**Computed density of states near the Fermi level and outward shift of the neighbours of point defects in crystals that contain gold**

For this part of the report, 10 point defects in crystals that contain gold were calculated with r2SCAN in VASP 6.6.1, and their density of states near the Fermi level and outward shift of the neighbours are given in the table.

| crystal | crystal structure | defect | DOS within 0.4 eV of the Fermi level (states/eV per atom) | mean outward shift of neighbours (Å) |
|---|---|---|---|---|
| AuPt | R-3m | Au vacancy, cell of 31 atoms | 0.7 | -0.06 |
| In2Au2BiSb | P-4m2 | In vacancy (site 2 of 2), cell of 23 atoms | 0.4 | 0.06 |
| Ag2AuSn | P4/mmm | Sn-on-Au antisite, cell of 32 atoms | 0.3 | 0.06 |
| Mg2Au3 | P-3m1 | Au-on-Mg antisite, cell of 30 atoms | 0.3 | -0.01 |
| InAuO2 | R-3m | Au-on-In antisite, cell of 28 atoms | 0.3 | 0.08 |
| Li2CdAu | Heusler | Au-on-Li antisite, cell of 32 atoms | 0.3 | 0.09 |
| CuAu3 | Cu3Au type | Cu vacancy, cell of 31 atoms | 0.3 | -0.01 |
| BaAu2 | P6/mmm | Ba vacancy, cell of 35 atoms | 0.3 | 0.01 |
| NaAu2 | cubic Laves | Na-on-Au antisite, cell of 24 atoms | 0.2 | 0.01 |
| BeAu | P2_13 | Be-on-Au antisite, cell of 32 atoms | 0.2 | 0.03 |

The Au-on-Li antisite in Li2CdAu had the largest outward shift of the neighbours of all the crystals, 0.09 Å, whereas the outward shift of the neighbours of the Au vacancy in AuPt was the smallest, -0.06 Å. I looked for a link between density of states near the Fermi level and outward shift of the neighbours but found none that was clear in these data.